# Band gap and electron affinity of films that contain oxygen

For each of 11 films that contain oxygen, the following table gives the band gap and electron affinity as calculated with PW91 in VASP. Prior to computing the properties, each structure was relaxed with PBE.

| crystal | crystal structure | film | band gap (eV) | electron affinity (eV) |
|---|---|---|---|---|
| Ag2O3(010) | Fdd2 | 9.7 Å | 0.19 | 6.50 |
| Li2TaSbO6(11-20) | R-3 | 7.8 Å | 2.08 | 5.15 |
| Ga2O3(100) | C2/m | 6.1 Å | 2.05 | 5.08 |
| CdSO4(100) | Pmn2_1 | 13.2 Å | 2.79 | 4.91 |
| Cu2O(111) | Pn-3m | 9.9 Å | 0.50 | 4.43 |
| LaTi2TaO8(100) | I-4m2 | 3.5 Å | 2.79 | 4.15 |
| MgCdO2(110) | P4/mmm | 11.5 Å | 0.40 | 3.86 |
| LiNbO3(11-20) | R3c | 10.4 Å | 3.15 | 3.60 |
| HfO2(100) | Pca2_1 | 7.9 Å | 4.07 | 3.05 |
| Ba2LaNbO6(010) | C2/m | 12.3 Å | 2.45 | 2.55 |
| LuScO3(001) | C2/m | 17.6 Å | 3.79 | 2.37 |

With 6.50 eV, Ag2O3(010) shows the largest electron affinity in the table, while the smallest electron affinity, 2.37 eV, belongs to LuScO3(001). Crystals with a larger band gap tend to have a smaller electron affinity. An exception is Li2TaSbO6(11-20): its band gap (2.08 eV) is larger than that of MgCdO2(110) (0.40 eV), yet its electron affinity, 5.15 eV, is larger than that of MgCdO2(110) (3.86 eV).